Density and mean nearest-neighbour distance of crystals of space group Amm2 from calculation

The following table gives the density and mean nearest-neighbour distance for 13 crystals of space group Amm2. These values come from MACE-MPA-0 calculations carried out in MACE. The mean atomic mass is not a calculated result but follows directly from the chemical formula.

\begin{tabular}{lrrr}
\hline
crystal & mean atomic mass (u) & density (g/cm³) & mean nearest-neighbour distance (Å) \\
\hline
RhMo7 & 97 & 10.22 & 2.64 \\
BaZr2PbO6 & 62 & 6.74 & 2.19 \\
MnFeNi5Pt & 75 & 10.38 & 2.51 \\
Fe7Co5NiPt & 67 & 9.20 & 2.46 \\
GaFe4Os2Sn & 99 & 11.95 & 2.54 \\
Zn2Cd2SeS3 & 66 & 4.60 & 2.44 \\
CuPt & 129 & 14.62 & 2.60 \\
MgZnO2 & 30 & 5.08 & 2.13 \\
LaNiC2 & 55 & 6.61 & 1.88 \\
CdSn2Pb3Te6 & 145 & 7.16 & 3.14 \\
Al2Ga2As3P & 56 & 4.09 & 2.43 \\
Y3BiSe2O4 & 70 & 6.35 & 2.46 \\
Ti2In3Au3 & 129 & 11.35 & 2.88 \\
\hline
\end{tabular}

Crystals with a higher mean atomic mass tend to have a higher density as well. Compared with LaNiC2, Zn2Cd2SeS3 has a higher mean atomic mass (66 u against 55 u) but a lower density (4.60 g/cm³ against 6.61 g/cm³), contrary to the trend.

Although the atoms of Zn2Cd2SeS3 are heavier on average, its volume per atom of 23.942 Å³, compared with 13.914 Å³ for LaNiC2, gives it the lower density. Values of the density lie between 4.09 g/cm³, for Al2Ga2As3P, and 14.62 g/cm³, for CuPt. Fe7Co5NiPt and Zn2Cd2SeS3 are close in mean atomic mass (67 u versus 66 u) but differ clearly in density (9.20 g/cm³ versus 4.60 g/cm³). Averaged over the 3 crystals that contain platinum, the density is 11.40 g/cm³, against 7.42 g/cm³ for the other crystals.